# Crystals of space group R3m: calculated band gaps

We calculated the band gaps for 7 crystals of space group R3m and collected the results in the table below. The method was r2SCAN+SOC, and the program was the unnamed code. Before these calculations, the crystal structures had been relaxed with HSE06. We did not calculate the mean atomic mass. It came straight from the formula of each crystal.

\begin{tabular}{lrr}
\hline
crystal & mean atomic mass (u) & band gap (eV) \\
\hline
InHgPSe & 106.34 & 0.15 \\
GaCdSbSe & 95.72 & 0.36 \\
ZnInAsSe & 83.52 & 0.47 \\
Zn4CdTeSe4 & 81.74 & 0.00 \\
ScInSe2 & 79.43 & 0.18 \\
Mg2Zn3TeSe4 & 68.82 & 0.85 \\
Al2Ga3SbP4 & 50.88 & 0.15 \\
\hline
\end{tabular}

Looking down the band gap column, we found the largest value for Mg2Zn3TeSe4 (0.85 eV) and the smallest for Zn4CdTeSe4 (0.00 eV). In this set of crystals, the band gap told us little about the mean atomic mass. We saw no clear pattern between them.